# Distance to the site's neighbours and change in volume per atom of fluorine-doped crystals

Each row is one of 10 fluorine-doped crystals. The distance to the site's neighbours and change in volume per atom come from calculations with PET-OMAD-S. The program was UPET.

\begin{tabular}{lrrrr}
\hline
crystal & crystal structure & defect & mean distance to neighbours (Å) & change in volume (\%) \\
\hline
HfWO5 & Pm & F-doped, cell of 28 atoms & 2.009 & -1.036 \\
KTaO3 & cubic perovskite & F-doped, cell of 35 atoms & 2.202 & 0.782 \\
WC & WC type & F-doped, cell of 36 atoms & 2.286 & 0.911 \\
CdO & rock salt & F-doped, cell of 32 atoms & 2.436 & 1.058 \\
LuH2 & fluorite & F-doped, cell of 24 atoms & 2.209 & 1.119 \\
ZnSiH6 & Imma & F-doped, cell of 32 atoms & 1.708 & 1.259 \\
Hf2Nb2PC2N & I4/mmm & F-doped, cell of 32 atoms & 2.499 & 1.298 \\
Mg2ZnO3 & I4/mmm & F-doped, cell of 30 atoms & 2.230 & 2.070 \\
MoN & P6\_3/mmc & F-doped, cell of 32 atoms & 2.360 & 2.137 \\
Cu2O & Pn-3m & F-doped, cell of 24 atoms & 2.001 & 2.858 \\
\hline
\end{tabular}

Of all the crystals here, F-doped Hf2Nb2PC2N has the largest distance to the site's neighbours: 2.499 Å. At the other end sits F-doped ZnSiH6, with 1.708 Å. Knowing the distance to the site's neighbours of a crystal here does not help to guess its change in volume per atom.